# Computed density and volume per atom for crystals of the CdI2 type

For 7 crystals of the CdI2 type, the table reports the density and volume per atom as calculated with r2SCAN in the unnamed code. The mean atomic mass listed here derives from the formula and needs no calculation.

```
crystal,density (g/cm³),volume per atom (Å³),mean atomic mass (u)
MgI2,4.5,34.0,93
SiTe2,5.3,29.5,94
SnS2,4.1,24.4,61
Ta2N,15.6,13.3,125
SnSe2,5.5,27.8,92
SnO2,6.0,14.0,50
ZnCu2,8.8,12.1,64
```

The volume per atom ranges from 12.1 Å³ for ZnCu2 to 34.0 Å³ for MgI2. As a rule, the density is lower where the volume per atom is larger, with some exceptions.

One exception involves SiTe2 and SnS2. The volume per atom of SiTe2 (29.5 Å³) exceeds that of SnS2 (24.4 Å³), while its density (5.3 g/cm³) is higher than that of SnS2 (4.1 g/cm³). In SiTe2 each atom takes up more room than in SnS2, but the atoms of SiTe2 are heavier on average (94 u against 61 u). This makes SiTe2 the denser crystal. In the series SnO2 14.0 Å³, SnS2 24.4 Å³, SnSe2 27.8 Å³, one element moves down its group of the periodic table, and the volume per atom rises at each step.